We calculated the mean nearest-neighbour distance, density of states near the Fermi level and density of 16 crystals of space group P6_3/mmc with LDA, running SIESTA, and the values are set out in the table below.

| crystal | mean nearest-neighbour distance (Å) | DOS within 0.2 eV of the Fermi level (states/eV per atom) | density (g/cm³) |
|---|---|---|---|
| TiC | 2.0547 | 0.1 | 4.3 |
| InC | 2.2019 | 0.5 | 6.7 |
| Zr2InC | 2.4858 | 0.3 | 7.3 |
| Al3Ir | 2.4919 | 0.2 | 7.6 |
| TaAs | 2.5128 | 0.5 | 10.2 |
| Zr2InB | 2.5483 | 0.7 | 6.8 |
| NbSe2 | 2.5863 | 0.9 | 6.6 |
| InSn2N | 2.6213 | 0.3 | 7.6 |
| Mg2PtSi | 2.6222 | 0.2 | 6.9 |
| Mg2CdPt | 2.6571 | 0.5 | 8.0 |
| SrRhAs | 2.6880 | 0.9 | 6.7 |
| Mg2PtPb | 2.6982 | 0.2 | 9.4 |
| Ti2Sn | 2.7161 | 0.6 | 6.8 |
| SrPtAs | 2.7242 | 0.7 | 8.8 |
| Al | 2.8040 | 0.4 | 2.8 |
| Ti3Sn | 2.8527 | 1.0 | 6.4 |

The values of the density were scattered without a clear pattern when set against the density of states near the Fermi level. The mean density was 8.6 g/cm³ for the 3 crystals that contain arsenic and 6.7 g/cm³ for the others. Among the crystals of the table, TaAs had the highest density, at 10.2 g/cm³, and Al the lowest, at 2.8 g/cm³.